## A data brief on crystals that contain arsenic: formation energy, shear modulus, Poisson's ratio and volume per atom

For 14 crystals that contain arsenic, the formation energy, shear modulus, Poisson's ratio and volume per atom were calculated with r2SCAN, using the unnamed code, and are listed in the table.

```
crystal         structure  formation energy (eV/atom)  shear modulus (GPa)  Poisson's ratio  volume per atom (Å³)
Al2In2SbAs3            Pm                     -0.4185                33.40            0.269                  27.1
ZnSiSbAs       I2_12_12_1                     -0.1156                40.17            0.244                  24.4
Al3Ga2InAs6          P31m                     -0.5211                41.68            0.256                  23.7
Al2In2BiAs3            Pm                     -0.3461                31.51            0.270                  27.7
MgSiAs2             I-42d                     -0.4274                32.33            0.289                  23.4
Ga3SbAs2            I-4m2                     -0.3511                42.04            0.233                  24.7
GaInAsP              Pmm2                     -0.4067                39.62            0.262                  24.2
TaGaCd2As4           Pmm2                     -0.1458                18.16            0.366                  26.0
Ga3As2P              P3m1                     -0.4719                50.89            0.230                  21.9
Sr2TiTaNi2As4        C222                     -0.8767                28.61            0.329                  20.5
Li6AsPO8               Pm                     -2.3375                43.29            0.255                  10.0
Al2GaBiAs2           P3m1                     -0.2960                35.46            0.255                  25.8
Al4SbAs2P           P-42m                     -0.5269                42.50            0.255                  23.8
InAs             wurtzite                     -0.3857                28.02            0.288                  28.5
```

The Poisson's ratio ranges from 0.230 for Ga3As2P to 0.366 for TaGaCd2As4. As a rule, the Poisson's ratio is lower where the shear modulus is higher, though the trend is not strict. For Al3Ga2InAs6 and Al2GaBiAs2, the relation is reversed. The shear modulus of Al3Ga2InAs6 is higher (41.68 GPa against 35.46 GPa), but its Poisson's ratio is higher (0.256 against 0.255). Li6AsPO8 and ZnSiSbAs also run against the tendency: Li6AsPO8 has the higher shear modulus (43.29 GPa against 40.17 GPa), yet its Poisson's ratio is higher (0.255 against 0.244).